### Results for films with (010) faces: density of states near the Fermi level and work function

For 13 films with (010) faces, the table lists density of states near the Fermi level and work function. These are calculated values, obtained with optB88-vdW in CP2K. The structures had already been relaxed with PBE before any of these calculations.

```
crystal          crystal structure    film  DOS within 0.2 eV of the Fermi level (states/eV per atom)  work function (eV)
CaLaCu4Ge4(010)               C2/m   8.4 Å                                                        0.4                 4.0
HfTiSi2(010)                P2_1/m   5.6 Å                                                        0.5                 4.1
Nb3CN2(010)                   Immm   8.8 Å                                                        0.5                 3.6
TiGe2(010)                    Fddd  10.8 Å                                                        0.5                 4.7
NiIrSi2(010)                Pmn2_1  10.5 Å                                                        0.6                 5.2
WMoC(010)                   Pna2_1   9.1 Å                                                        0.6                 4.4
TiTaAl4(010)                  Amm2   3.9 Å                                                        0.7                 4.4
TaNbAl6(010)                  C2/m   5.8 Å                                                        0.7                 4.7
HfPtSi2(010)                Pmc2_1   6.8 Å                                                        0.7                 3.7
ZrTiSi2(010)                Pmc2_1  10.4 Å                                                        0.7                 4.1
TaNbAsP(010)                  Imm2   5.1 Å                                                        1.0                 4.7
TiW(010)                      Cmmm  13.7 Å                                                        1.5                 4.8
Ti5Nb(010)                      Cm   5.7 Å                                                        1.7                 3.6
```

The density of states near the Fermi level and the work function seem to vary quite independently of each other in these crystals.